### Computed substitution energy and change in volume per atom of point defects in crystals that contain tungsten

I computed substitution energy and change in volume per atom for 12 point defects in crystals that contain tungsten with PET-MAD-S 1.6, using UPET. The results are in the table.

```
crystal  crystal structure                                                            defect  substitution energy (eV)  change in volume (%)
WMo2             CdI2 type                                        Hf-doped, cell of 27 atoms                     −0.42                   0.6
W3MoO12                 P4                                        Nb-doped, cell of 32 atoms                     −0.07                   0.8
WMoC2                 Pmm2                                         N-doped, cell of 32 atoms                     −0.67                  −0.3
WN                 WC type                                        Mg-doped, cell of 36 atoms                     −2.89                   0.0
Ti3WO8                Cmmm                                        Ta-doped, cell of 24 atoms                      0.99                   1.8
Ti5WC6                C2/m                                        Cl-doped, cell of 36 atoms                      0.98                   3.3
WSi2                I4/mmm  V-doped, +2% biaxial strain in the (001) plane, cell of 27 atoms                     −0.31                  −0.5
TiW7                  P2/m                                        Zr-doped, cell of 32 atoms                      0.84                   0.9
WMoO6                 Cmcm                                         V-doped, cell of 32 atoms                      1.57                  −0.5
ReWO6                Fm-3m                                        Ta-doped, cell of 32 atoms                     −1.83                   0.9
Na3WN3                  Cc                                        Ca-doped, cell of 28 atoms                     −1.72                   2.1
W2Si3Ge               Cmmm                                         V-doped, cell of 24 atoms                     −0.41                  −0.9
```

The change in volume per atom ranges from −0.9 % for V-doped W2Si3Ge to 3.3 % for Cl-doped Ti5WC6. In this table the substitution energy does not follow the change in volume per atom in any clear way. The 3 crystals that contain titanium have a mean change in volume per atom of 2.0 %. The others average 0.2 %.